Calculations with PBEsol, carried out in GPAW, provide the density of states near the Fermi level and Fermi velocity of the 8 crystals of space group Pmm2 listed below. All crystal structures had been relaxed with r2SCAN before the present calculations were made. The mean atomic mass is included for reference. It is determined by the formula, not by the calculations.

```
crystal,mean atomic mass (u),DOS within 0.2 eV of the Fermi level (states/eV per atom),mean Fermi velocity (×10⁵ m/s)
VWSiC,69,0.590,2.7
NbWSiC,79,0.470,3.8
WMoSiC,80,0.473,3.9
TiVGe2,61,0.664,3.9
CuIrWMo,134,0.678,4.1
TaPtIrW,188,0.674,4.2
InBSbAs,81,0.408,7.0
Ag3Sb,111,0.293,8.8
```

The Fermi velocity ranges from 2.7 ×10⁵ m/s for VWSiC to 8.8 ×10⁵ m/s for Ag3Sb. In general, crystals with a higher Fermi velocity also have a higher mean atomic mass, although the relation is not strict. The tendency is not followed by InBSbAs and CuIrWMo. Here InBSbAs has the higher Fermi velocity, 7.0 ×10⁵ m/s compared with 4.1 ×10⁵ m/s, while its mean atomic mass of 81 u is lower than the value of 134 u for CuIrWMo. Averaged over the 5 crystals that contain tungsten, the Fermi velocity is 3.7 ×10⁵ m/s. For the others, the average is 6.6 ×10⁵ m/s.